Point defects in crystals that contain aluminium compared by outward shift of the neighbours and maximum shift of a host atom

The outward shift of the neighbours and maximum shift of a host atom of 9 point defects in crystals that contain aluminium were calculated with PBEsol, using VASP 6.6.1, and are collected in the table.

| crystal | crystal structure | defect | mean outward shift of neighbours (Å) | max. shift of a host atom (Å) |
|---|---|---|---|---|
| AlGaInAs3 | Pm | Al-on-Ga antisite (site 1 of 2), cell of 24 atoms | 0.000 | 0.007 |
| Al2CuPt | P4/mmm | Pt-on-Cu antisite, cell of 32 atoms | 0.024 | 0.051 |
| Al5InN6 | P3m1 | N vacancy (site 1 of 6), cell of 47 atoms | -0.010 | 0.060 |
| GaAlP2 | R3m | P-on-Al antisite, cell of 28 atoms | 0.031 | 0.073 |
| Al2Ga3InN6 | Pm | N vacancy (site 4 of 6), cell of 23 atoms | -0.008 | 0.082 |
| Al4C3 | R-3m | Al vacancy (site 1 of 2), cell of 27 atoms | 0.121 | 0.136 |
| AlInO3 | R3c | In-on-Al antisite, cell of 40 atoms | 0.159 | 0.193 |
| LuScAlInO6 | R3 | In-on-Al antisite, cell of 40 atoms | 0.173 | 0.226 |
| Al3SbAsP | Cm | Sb vacancy, cell of 35 atoms | -0.217 | 0.616 |

The maximum shift of a host atom ranges from 0.007 Å for the Al-on-Ga antisite in AlGaInAs3 to 0.616 Å for the Sb vacancy in Al3SbAsP. No clear link between the maximum shift of a host atom and the outward shift of the neighbours can be seen here. Averaged over the 3 crystals that contain gallium, the maximum shift of a host atom is 0.054 Å, against 0.214 Å for the rest.